For 9 crystals of space group I-42d, elastic constant C11, lattice parameter a, transverse speed of sound and c-axis lattice thermal conductivity at 300 K were computed. The method was PET-OMat-S, and the program was UPET. The table shows the results.

| crystal | C11 (GPa) | a (Å) | transverse speed of sound (km/s) | c-axis lattice thermal conductivity at 300 K (W/(m K)) |
|---|---|---|---|---|
| InBN2 | 390 | 4.5373 | 4.24 | 16 |
| ZnGeN2 | 239 | 4.6024 | 4.02 | 50 |
| ScInN2 | 162 | 4.9657 | 2.99 | 35 |
| CuInS2 | 83 | 5.5728 | 2.31 | 7 |
| MgHgS2 | 65 | 5.8246 | 1.93 | 1 |
| InCuSe2 | 69 | 5.8637 | 1.93 | 5 |
| CdPbP2 | 64 | 6.0674 | 1.93 | 13 |
| AlGaBi2 | 54 | 6.4618 | 1.82 | 12 |
| MgHgTe2 | 43 | 6.5592 | 1.48 | 1 |

InBN2 has the highest elastic constant C11 in the table, 390 GPa. The lowest elastic constant C11 belongs to MgHgTe2, with 43 GPa. Sorted by lattice parameter a, the crystals show a mostly falling elastic constant C11. A crystal with a larger lattice parameter a usually has a lower elastic constant C11. InCuSe2 and MgHgS2 break the trend. The lattice parameter a is larger for InCuSe2 (5.8637 Å) than for MgHgS2 (5.8246 Å). The elastic constant C11 is higher for InCuSe2 (69 GPa) than for MgHgS2 (65 GPa). Split the table by whether the crystals contain nitrogen. The 3 that do have a mean elastic constant C11 of 264 GPa. The others have a mean of 63 GPa. InBN2 and ZnGeN2 have nearly the same lattice parameter a, 4.5373 Å and 4.6024 Å. Their elastic constant C11 differs clearly: 390 GPa against 239 GPa.